## Formation energy and mean nearest-neighbour distance in a set of crystals of space group Pmm2

For 14 crystals of space group Pmm2, the formation energy and mean nearest-neighbour distance were obtained from PBEsol calculations carried out with VASP, and the results are collected in the following table. The mean atomic mass is obtained from the formula, not from the computational results.

\begin{tabular}{lrrr}
\hline
crystal & formation energy (eV/atom) & mean atomic mass (u) & mean nearest-neighbour distance (Å) \\
\hline
Ir8SiGe3 & -0.103 & 148.64 & 2.4791 \\
HfNbSiGe & -0.444 & 93.03 & 2.6390 \\
Ti2TaNbCu2Ru2 & -0.229 & 87.35 & 2.6319 \\
CoCu5AgPt & 0.087 & 84.95 & 2.5175 \\
TaNb3P4 & -1.084 & 72.95 & 2.4828 \\
AlGe2Sn & 0.153 & 72.74 & 2.7421 \\
BaZrHfPbO6 & -3.035 & 71.02 & 2.1765 \\
Mo2AsC & -0.030 & 69.71 & 2.3240 \\
TiNbPb2O6 & -2.275 & 65.12 & 2.1007 \\
TiRuMo2CN & -0.407 & 61.14 & 2.0481 \\
Ni8SiGe3 & -0.398 & 59.63 & 2.3381 \\
Rb2TaNbO6 & -2.621 & 54.08 & 2.0807 \\
Mg2HfTiO6 & -2.891 & 37.10 & 1.9206 \\
Ca3ZnO4 & -2.540 & 31.20 & 2.1581 \\
\hline
\end{tabular}

- As a rule, those crystals whose mean atomic mass is higher also have a mean nearest-neighbour distance that is larger.
- Not every pair follows the trend. Ir8SiGe3, whose mean atomic mass is higher than that of AlGe2Sn (148.64 u versus 72.74 u), has a mean nearest-neighbour distance of 2.4791 Å, which is smaller than the 2.7421 Å found for AlGe2Sn.
- A further counterexample is provided by TiRuMo2CN and Ca3ZnO4. Although the mean atomic mass of TiRuMo2CN is higher (61.14 u against 31.20 u), its mean nearest-neighbour distance is smaller, at 2.0481 Å as opposed to 2.1581 Å for Ca3ZnO4.
- The mean nearest-neighbour distance ranges from 1.9206 Å for Mg2HfTiO6 to 2.7421 Å for AlGe2Sn.